The minimum optical phonon frequency and shear modulus of crystals of space group I4/mmm that contain nitrogen

Calculations with PET-OMat-S in UPET 0.3.1 give the minimum optical phonon frequency and shear modulus for each of the 9 crystals of space group I4/mmm that contain nitrogen in the table.

```
crystal     min. optical phonon at Γ (cm⁻¹)  shear modulus (GPa)
Nb4CrN5                                -152                118.3
Hf4CN3                                  117                156.7
Hf3C2N                                  132                179.8
Y2InN3                                  105                 98.1
Zr4CN3                                  158                147.5
Hf2Nb2AlN5                               69                149.2
Ti4CN3                                  206                176.4
Nb2CrN3                                -145                110.3
Ti2VCN2                                 215                172.6
```

Of the crystals in the table, Ti2VCN2 has the highest minimum optical phonon frequency (215 cm⁻¹) and Nb4CrN5 has the lowest minimum optical phonon frequency (-152 cm⁻¹). On the whole, the shear modulus and the minimum optical phonon frequency rise together: where the shear modulus is higher, the minimum optical phonon frequency is mostly higher too.

Not every pair follows the tendency. Nb4CrN5 has the higher shear modulus (118.3 GPa, compared with 98.1 GPa for Y2InN3), yet its minimum optical phonon frequency is lower (-152 cm⁻¹, compared with 105 cm⁻¹). A mean minimum optical phonon frequency of -76 cm⁻¹ is found for the 3 crystals that contain niobium, against 156 cm⁻¹ for the remaining ones. Along the series Ti4CN3 206 cm⁻¹, Zr4CN3 158 cm⁻¹, Hf4CN3 117 cm⁻¹, where one element moves down its group, the minimum optical phonon frequency falls at each step. The phonon frequencies in the table follow one convention: a negative number stands for an imaginary frequency, and an imaginary frequency means that the structure is unstable in this form.